## Calculated Young's modulus, static permittivity and mean nearest-neighbour distance for crystals that contain sodium

This table lists the Young's modulus, static permittivity and mean nearest-neighbour distance of 6 crystals that contain sodium. We calculate all values with PBE in VASP.

| crystal | Young's modulus (GPa) | static relative permittivity | mean nearest-neighbour distance (Å) |
|---|---|---|---|
| NaZr2BiO6 (C2/m) | 75.5 | 17.4 | 2.0716 |
| NaF (rock salt) | 74.1 | 5.4 | 2.3483 |
| Na3CuCl4 (P-43m) | 11.9 | 4.5 | 2.4956 |
| Na3Li4AgS4 (P-43m) | 34.1 | 10.2 | 2.6528 |
| Na3BrCl2 (Immm) | 33.2 | 6.9 | 2.8507 |
| K3NaSe2 (P-4m2) | 13.8 | 9.8 | 3.2540 |

K3NaSe2 has the largest mean nearest-neighbour distance in the table, at 3.2540 Å, and NaZr2BiO6 has the smallest, at 2.0716 Å. A larger mean nearest-neighbour distance generally goes with a lower Young's modulus in this table. Compare Na3BrCl2 with Na3CuCl4: Na3BrCl2 has a larger mean nearest-neighbour distance (2.8507 Å against 2.4956 Å), and still its Young's modulus is higher (33.2 GPa against 11.9 GPa).